For this exercise, 9 crystals of space group R3m that contain sulfur were calculated with PET-MAD-S 1.6 in UPET 0.3.1, and the table gives their elastic constant C12 and Young's modulus. No calculation is needed for the mean atomic mass, which is determined by the formula alone.

```
crystal,C12 (GPa),Young's modulus (GPa),mean atomic mass (u)
Cd2Hg6Te6SeS,33,32.0,144.06
CdHg4S5,50,34.6,107.51
Hg5Te2Se2S,32,34.7,144.82
Cd5Te2Se2S,33,41.2,100.73
Zn4CdTe2S3,42,66.9,72.53
Zn5Te2Se2S,37,71.9,77.21
Re3MoTe4S4,53,85.0,107.77
Re3WTe4S4,54,91.1,115.09
B2CS,83,379.9,16.42
```

If we order the crystals by Young's modulus, the elastic constant C12 mostly increases along the list as well. A case that runs against it is Cd5Te2Se2S, whose Young's modulus of 41.2 GPa exceeds the 34.6 GPa of CdHg4S5, while its elastic constant C12 of 33 GPa is lower than the value for CdHg4S5, 50 GPa. In the series Zn5Te2Se2S 37 GPa, Cd5Te2Se2S 33 GPa, Hg5Te2Se2S 32 GPa, only one element changes, and the elastic constant C12 decreases every time it is replaced by the next heavier one.